Maximum zone-centre phonon frequency without LO shift, density and Debye temperature of crystals of three elements: calculated values

For each of 9 crystals of three elements, the table gives the maximum zone-centre phonon frequency without LO shift, density and Debye temperature as calculated with PET-MAD-S 1.6 in UPET.

| crystal | structure | max. phonon at Γ, no LO shift (cm⁻¹) | density (g/cm³) | elastic Debye temperature (K) |
|---|---|---|---|---|
| Na6BiP | P-6m2 | 216.3 | 2.92 | 207.3 |
| Na2Hf3Cl8 | R3m | 288.4 | 4.75 | 224.3 |
| Si3Ge5Pb2 | I-4m2 | 374.8 | 5.67 | 266.5 |
| CaCdF4 | Pmmn | 396.2 | 4.78 | 371.6 |
| CaWS4 | I4_1/a | 471.8 | 4.05 | 236.3 |
| Ti3CN2 | Cmmm | 611.9 | 5.20 | 876.4 |
| GaIn2N3 | Imm2 | 629.5 | 6.71 | 439.9 |
| TaMoC2 | P-6m2 | 676.0 | 11.38 | 560.1 |
| YGa2N3 | Cm | 699.1 | 5.54 | 434.8 |

Of the crystals in the table, YGa2N3 has the highest maximum zone-centre phonon frequency without LO shift, at 699.1 cm⁻¹, and Na6BiP has the lowest maximum zone-centre phonon frequency without LO shift, at 216.3 cm⁻¹. Where the maximum zone-centre phonon frequency without LO shift is higher, the Debye temperature is mostly higher too. Against this trend, YGa2N3 has a Debye temperature of 434.8 K, which is lower than the 876.4 K of Ti3CN2, although its maximum zone-centre phonon frequency without LO shift of 699.1 cm⁻¹ is higher than the 611.9 cm⁻¹ of Ti3CN2. I split the table into the 3 crystals that contain nitrogen and the others. The mean maximum zone-centre phonon frequency without LO shift is 646.8 cm⁻¹ in the first group and 403.9 cm⁻¹ in the second.